**Films that contain platinum: mean nearest-neighbour distance and surface energy**

The following table presents calculated values of the mean nearest-neighbour distance and surface energy for 12 films that contain platinum. The calculations were performed in UPET 0.3.1 with PET-OMat-S.

| crystal | crystal structure | film | mean nearest-neighbour distance (Å) | surface energy (J/m²) |
|---|---|---|---|---|
| Co2PtSi6(001) | Immm | 22.8 Å | 2.33 | 1.6 |
| NiPtGe2(100) | Pmn2_1 | 5.4 Å | 2.41 | 1.1 |
| PtSi(001) | Pnma | 11.9 Å | 2.43 | 1.4 |
| Co2CuPt(110) | Pmmm | 6.3 Å | 2.48 | 1.7 |
| NiCu2Pt(010) | Cm | 6.6 Å | 2.50 | 1.9 |
| PdPtGe2(010) | Pmn2_1 | 5.8 Å | 2.51 | 1.1 |
| PtTeSe(11-20) | P3m1 | 9.8 Å | 2.54 | 0.8 |
| LaPt2Si2(100) | P4/nmm | 6.5 Å | 2.57 | 1.1 |
| CoPt(11-20) | WC type | 6.7 Å | 2.61 | 2.2 |
| NiPt(110) | P4/mmm | 13.3 Å | 2.62 | 2.1 |
| TiPt3(111) | Cu3Au type | 9.0 Å | 2.66 | 1.6 |
| Na2Pt(10-10) | P6_3/mmc | 12.7 Å | 2.80 | 0.5 |

Within this table, the mean nearest-neighbour distance and the surface energy show no clear relation to each other. Although the mean nearest-neighbour distance of NiCu2Pt(010) (2.50 Å) is close to that of PdPtGe2(010) (2.51 Å), the two differ markedly in surface energy, with 1.9 J/m² and 1.1 J/m². Of the crystals in the table, Na2Pt(10-10) has the largest mean nearest-neighbour distance (2.80 Å) and Co2PtSi6(001) the smallest (2.33 Å).